# A comparison of maximum shift of a host atom and outward shift of the neighbours across point defects in crystals that contain oxygen

The maximum shift of a host atom and outward shift of the neighbours of 13 point defects in crystals that contain oxygen are given in the table below. None of these values is measured: each was calculated with PET-OMat-S in UPET.

\begin{tabular}{lrrrr}
\hline
crystal & crystal structure & defect & max. shift of a host atom (Å) & mean outward shift of neighbours (Å) \\
\hline
TiIrO4 & I-4m2 & Ir-on-Ti antisite, cell of 30 atoms & 0.05 & 0.023 \\
Y2TaNbO8 & C2 & Nb-on-Y antisite (site 2 of 2), cell of 24 atoms & 0.11 & -0.082 \\
Ba2ZnWO6 & Fm-3m & Zn-on-W antisite, cell of 40 atoms & 0.12 & 0.121 \\
HfSiO4 & I4\_1/amd & Si vacancy, cell of 35 atoms & 0.12 & 0.088 \\
ScGaIn2O6 & R3 & In-on-Ga antisite, cell of 40 atoms & 0.16 & 0.117 \\
ScNbSi2O8 & I-4m2 & Nb-on-Si antisite (site 1 of 2), cell of 36 atoms & 0.22 & 0.175 \\
CO2 & P4\_12\_12 & C vacancy, cell of 23 atoms & 0.22 & 0.150 \\
ZnGeO3 & R3c & Zn-on-Ge antisite, cell of 40 atoms & 0.23 & 0.123 \\
HfWO5 & Pmma & Hf-on-W antisite, cell of 28 atoms & 0.27 & 0.104 \\
Mg2ZnCdO4 & P3m1 & Mg vacancy (site 2 of 2), cell of 31 atoms & 0.28 & 0.183 \\
YTaO4 & P2/c & Y-on-Ta antisite, cell of 24 atoms & 0.37 & 0.209 \\
InBiO3 & R32 & In vacancy, cell of 29 atoms & 0.40 & 0.303 \\
ZrO2 & rutile & Zr vacancy, cell of 23 atoms & 0.55 & 0.236 \\
\hline
\end{tabular}

In most cases a larger maximum shift of a host atom goes with a larger outward shift of the neighbours. The Hf-on-W antisite in HfWO5 goes against this. Its maximum shift of a host atom is larger than that of the Nb-on-Si antisite in ScNbSi2O8 (0.27 Å against 0.22 Å), yet its outward shift of the neighbours is smaller (0.104 Å against 0.175 Å).